## Density, bulk modulus and shortest interatomic distance of crystals of three elements

The table lists density, bulk modulus and shortest interatomic distance for 11 crystals of three elements. All values were calculated with r2SCAN in the unnamed code.

```
crystal         structure  density (g/cm³)  bulk modulus (GPa)  shortest distance (Å)
CuInS2       chalcopyrite              4.8                  74                  2.311
BaZrO3   cubic perovskite              6.2                 163                  2.102
CsPbI3   cubic perovskite              4.7                  17                  3.167
BaSnO3   cubic perovskite              7.2                 158                  2.066
CsSrF3   cubic perovskite              4.3                  45                  2.382
CsPbCl3  cubic perovskite              4.1                  25                  2.837
PbZrO3               Amm2              7.8                 132                  2.016
PbTiO3   cubic perovskite              8.3                 193                  1.968
LiNbO3               R-3c              4.6                 159                  1.962
BaTiO3                R3m              5.9                 115                  1.872
BaTiO3               Amm2              6.0                 112                  1.853
```

PbTiO3 has the highest bulk modulus in the table, 193 GPa. CsPbI3 has the lowest bulk modulus, 17 GPa. Where the bulk modulus is higher, the density is mostly higher too. Compare LiNbO3 with BaTiO3 (Amm2). The bulk modulus is 159 GPa for LiNbO3 and 112 GPa for BaTiO3 (Amm2). The density is 4.6 g/cm³ and 6.0 g/cm³. So LiNbO3 has the higher bulk modulus and yet the lower density.